What follows is a table of 14 crystals that contain lanthanum with their minimum direct gap and density, each value calculated with HSE06 in VASP 6.6.1.

| crystal | structure | minimum direct gap (eV) | density (g/cm³) |
|---|---|---|---|
| LaN | rock salt | 0.7 | 6.887 |
| LaMgNO | P4/mmm | 1.6 | 5.272 |
| LaGaAu2O4 | C2/m | 2.2 | 8.846 |
| LaInAu2O4 | C2/m | 2.6 | 8.634 |
| LaAuO2 | Pnnm | 3.4 | 8.922 |
| LaLuS3 | Pnma | 3.5 | 5.572 |
| LaInO3 | cubic perovskite | 4.5 | 7.111 |
| LaY2Sc3O9 | Cm | 5.0 | 5.121 |
| La2MgTiO6 | R-3 | 5.1 | 6.144 |
| LaTaO4 | Cmc2_1 | 5.1 | 7.765 |
| LaLuAl2O6 | P-3m1 | 5.4 | 6.215 |
| La2O3 | P-3m1 | 5.4 | 6.634 |
| LaLu3Y2O9 | Cm | 5.6 | 7.891 |
| LaLuO3 | Pnma | 6.4 | 8.197 |

The highest density belongs to LaAuO2 and the lowest density belongs to LaY2Sc3O9, with values of 8.922 g/cm³ and 5.121 g/cm³. Between the minimum direct gap and the density I can see no clear relation in this table. A similar minimum direct gap does not guarantee a similar density: LaY2Sc3O9 and LaTaO4 have minimum direct gaps of 5.0 eV and 5.1 eV but densities of 5.121 g/cm³ and 7.765 g/cm³.